# Lead-doped crystals: substitution energy, change in volume per atom and distance to the site's neighbours

This table contains calculated values of the substitution energy, change in volume per atom and distance to the site's neighbours for 7 lead-doped crystals. The calculations were made with PBEsol in GPAW.

| crystal | crystal structure | defect | substitution energy (eV) | change in volume (%) | mean distance to neighbours (Å) |
|---|---|---|---|---|---|
| NaCuSe | P4/nmm | Pb-doped, cell of 24 atoms | 1.7 | 11.2 | 2.850 |
| NbAlRu2 | Heusler | Pb-doped, cell of 32 atoms | 2.9 | 1.6 | 2.734 |
| AlGa3Sb2As2 | P-4m2 | Pb-doped, cell of 32 atoms | 1.2 | 2.4 | 2.871 |
| GaCu2Bi | P-6m2 | Pb-doped, cell of 32 atoms | 0.2 | −0.3 | 2.698 |
| SiGe | P6_3mc | Pb-doped, cell of 32 atoms | 1.3 | 1.9 | 2.585 |
| CdSnAs2 | I-42d | Pb-doped, cell of 32 atoms | 0.6 | 0.6 | 2.701 |
| GaInAu | half-Heusler | Pb-doped, cell of 24 atoms | 0.5 | 1.2 | 2.819 |

The highest substitution energy in the table is found for Pb-doped NbAlRu2 (2.9 eV), the lowest for Pb-doped GaCu2Bi (0.2 eV). Where the change in volume per atom is larger, the substitution energy is usually higher too. This does not hold for Pb-doped AlGa3Sb2As2 and Pb-doped NbAlRu2. The change in volume per atom of Pb-doped AlGa3Sb2As2 is larger, 2.4 % against 1.6 %, while its substitution energy is lower, 1.2 eV against 2.9 eV. Crystals that contain gallium, 3 in number, have a mean substitution energy of 0.6 eV. For the others the mean is 1.6 eV. The energies listed are for neutral defects. Atoms are taken as exchanged with the pure elements.